### Minimum direct gaps for a set of crystals of four elements

AK13 calculations in VASP give the minimum direct gaps of the 8 crystals of four elements listed here. The structures were relaxed beforehand with r2SCAN. The mean atomic mass follows directly from each formula.

```
crystal	minimum direct gap (eV)	mean atomic mass (u)
Ca3HfTiO7 (I4mm)	2.526	38
MgGeAsP (I2_12_12_1)	2.263	51
ScAg2SbS4 (P2/m)	1.431	64
YScAl2N4 (P2/m)	1.391	30
AlGaIn2N4 (R3m)	1.186	48
Ga2SbAs2P (Imm2)	0.704	74
AlIn2Sb2As (P3m1)	0.320	96
Ga7Sb2As2P3 (R3m)	0.274	70
```

In most cases, the crystals with the larger minimum direct gap have the lower mean atomic mass. One exception is MgGeAsP. Its minimum direct gap is larger than that of YScAl2N4, 2.263 eV against 1.391 eV, but its mean atomic mass is higher, 51 u against 30 u.